# Computed mean nearest-neighbour distance and surface energy of films that contain antimony

PET-MAD-S 1.6 calculations in UPET supplied the mean nearest-neighbour distance and surface energy of the 16 films that contain antimony in the following table.

```
crystal           crystal structure    film  mean nearest-neighbour distance (Å)  surface energy (J/m²)
Sb2Te3(010)                    Immm   6.3 Å                               2.8576                  0.192
In5Sb3P2(100)                  Imm2   6.6 Å                               2.6327                  0.551
Li2InSbSe4(100)               I-4m2   5.6 Å                               2.6258                  0.152
In2BSb3(100)                   Imm2   4.2 Å                               2.4256                  0.395
TaGe2Sb(11-20)                  R3m   7.3 Å                               2.5997                  0.784
NiSb2(001)                     Pnnm   5.8 Å                               2.4472                  0.993
AgSbS(100)                     Pnma  12.3 Å                               2.4510                  0.240
Al2Ga3Sb5(11-20)                R3m   4.4 Å                               2.6153                  0.515
InSb(110)               zinc blende   7.0 Å                               2.8188                  0.496
NaCu4Sb2(11-20)                R-3m   8.6 Å                               2.5939                  0.702
Al2SbAs(100)                  P-4m2   6.4 Å                               2.5293                  0.740
RuSb2(010)                     Pnnm   6.7 Å                               2.5807                  1.200
LaZnSbO(100)                 P4/nmm   6.4 Å                               2.4602                  0.809
Mg4AlSb(11-20)                 R-3m   7.0 Å                               2.7883                  0.720
ZnSnSbAs(11-20)                 R3m   8.5 Å                               2.5593                  0.567
Ga3SbAs2(11-20)                P3m1   4.2 Å                               2.4464                  0.494
```

The surface energy ranges from 0.152 J/m² for Li2InSbSe4(100) to 1.200 J/m² for RuSb2(010). No clear relation between the mean nearest-neighbour distance and the surface energy appears in this table. NaCu4Sb2(11-20) and RuSb2(010) are close in mean nearest-neighbour distance, at 2.5939 Å and 2.5807 Å, yet distinctly apart in surface energy, at 0.702 J/m² and 1.200 J/m². For the 4 crystals that contain indium, the mean surface energy comes to 0.399 J/m². The remaining crystals average 0.663 J/m².